The following table gives the calculated formation energy, volume per atom and net spin moment per atom of 11 crystals that contain chromium. The calculations were carried out with PBE in VASP 6.6.1. Unlike the other quantities, the mean atomic mass follows from the formula and is not a calculated result.

| crystal | structure | formation energy (eV/atom) | mean atomic mass (u) | volume per atom (Å³) | net moment per atom (μB) |
|---|---|---|---|---|---|
| V2CrB2 | P4/mbm | −0.70 | 35.1 | 9.55 | 0.000 |
| TaCrN2 | P4/mmm | −0.71 | 65.2 | 10.01 | 0.600 |
| ZrTiCrN3 | Imm2 | −1.27 | 38.9 | 10.32 | 0.356 |
| Cr2NiAsC | Amm2 | −0.07 | 49.9 | 11.27 | 0.000 |
| VCrO4 | Imma | −2.15 | 27.8 | 11.33 | 0.500 |
| CrNiSi | Pnma | −0.38 | 46.3 | 12.08 | 0.000 |
| ScCr8CoSi2 | I4_1/amd | −0.03 | 48.0 | 12.86 | 0.000 |
| Cr3Au3C | Fd-3m | 0.77 | 108.4 | 14.57 | 0.413 |
| TaCr6Ge4Sn2 | P6/mmm | 0.06 | 78.5 | 15.00 | 0.001 |
| Zn9Cr3Tl | Fmm2 | 0.13 | 73.0 | 15.61 | 0.190 |
| Hf5CrIn2 | I4/mcm | −0.11 | 146.8 | 21.36 | 0.000 |

Crystals with a higher mean atomic mass tend to have a higher formation energy as well. An exception is provided by Hf5CrIn2 and Zn9Cr3Tl. The mean atomic mass is higher for Hf5CrIn2, at 146.8 u compared with 73.0 u, yet the formation energy of Hf5CrIn2 is lower, at −0.11 eV/atom compared with 0.13 eV/atom.

Another deviation is observed for TaCrN2 and CrNiSi. Of the two, the higher mean atomic mass belongs to TaCrN2, at 65.2 u against 46.3 u, whereas the formation energy of TaCrN2 is lower, at −0.71 eV/atom against −0.38 eV/atom. Of all entries, the formation energy of Cr3Au3C is the highest, with 0.77 eV/atom. The formation energy of VCrO4 is the lowest, with −2.15 eV/atom.